Here we look at 6 crystals with the wurtzite structure. Their volume per atom, minimum optical phonon frequency, lattice parameter c and maximum zone-centre phonon frequency without LO shift were calculated with PBE+D3, using Quantum ESPRESSO, and are collected in the table.

```
crystal  volume per atom (Å³)  min. optical phonon at Γ (cm⁻¹)  c (Å)  max. phonon at Γ, no LO shift (cm⁻¹)
BeO                       6.9                              328  4.384                                872.05
SiC                      10.4                              259  5.055                                827.40
AlP                      20.5                              102  6.354                                434.61
LiCl                     20.0                               73  6.179                                384.96
AuCl                     22.8                              -76  8.176                                306.83
CuCl                     19.1                               37  6.250                                267.30
```

On the whole, a larger lattice parameter c goes with a larger volume per atom in this table. Not every pair follows this. Although CuCl has a larger lattice parameter c than LiCl (6.250 Å against 6.179 Å), its volume per atom is smaller (19.1 Å³ against 20.0 Å³). If we separate the 3 crystals that contain chlorine from the rest, the mean volume per atom is 20.6 Å³ for the first group and 12.6 Å³ for the second. The volume per atom ranges from 6.9 Å³ for BeO up to 22.8 Å³ for AuCl. When you meet a negative number among the phonon frequencies in the table, read it as an imaginary frequency. The structure in this form is then not stable.